I used the unnamed code with r2SCAN to calculate the minimum direct gaps for 12 crystals that contain sulfur. The table gives the values I obtained. The crystal structures used here had already been relaxed with PBEsol. The mean atomic mass follows from the formula of each crystal and was not obtained from the calculations.

```json
[
  {"crystal": "LiPSO (P3m1)", "mean atomic mass (u)": 21, "minimum direct gap (eV)": 1.8},
  {"crystal": "Mg4CdS5 (R3m)", "mean atomic mass (u)": 37, "minimum direct gap (eV)": 2.9},
  {"crystal": "MgZn2CdS4 (P3m1)", "mean atomic mass (u)": 49, "minimum direct gap (eV)": 2.3},
  {"crystal": "Zn6SeS5 (P-4m2)", "mean atomic mass (u)": 53, "minimum direct gap (eV)": 2.5},
  {"crystal": "MgZn4Se4S (R3m)", "mean atomic mass (u)": 63, "minimum direct gap (eV)": 2.1},
  {"crystal": "AlBiS3 (R3c)", "mean atomic mass (u)": 66, "minimum direct gap (eV)": 2.2},
  {"crystal": "InS (Pnnm)", "mean atomic mass (u)": 73, "minimum direct gap (eV)": 2.0},
  {"crystal": "GeSnSeS (R3m)", "mean atomic mass (u)": 76, "minimum direct gap (eV)": 0.2},
  {"crystal": "Zn3Hg2S5 (R3m)", "mean atomic mass (u)": 76, "minimum direct gap (eV)": 0.7},
  {"crystal": "Cd5Se2S3 (R3m)", "mean atomic mass (u)": 82, "minimum direct gap (eV)": 1.2},
  {"crystal": "Cd2SeS (R-3m)", "mean atomic mass (u)": 84, "minimum direct gap (eV)": 0.3},
  {"crystal": "ZnHgSeS (R3m)", "mean atomic mass (u)": 94, "minimum direct gap (eV)": 0.7}
]
```

As far as I can see, the minimum direct gap tends to be smaller where the mean atomic mass is higher, with some exceptions. For Zn6SeS5 and LiPSO, the relation is reversed. The mean atomic mass of Zn6SeS5 is higher (53 u against 21 u), but its minimum direct gap is larger (2.5 eV against 1.8 eV). ZnHgSeS and GeSnSeS also do not follow the pattern. With 94 u, ZnHgSeS has the higher mean atomic mass of the two (GeSnSeS has 76 u), but its minimum direct gap is larger: 0.7 eV for ZnHgSeS and 0.2 eV for GeSnSeS.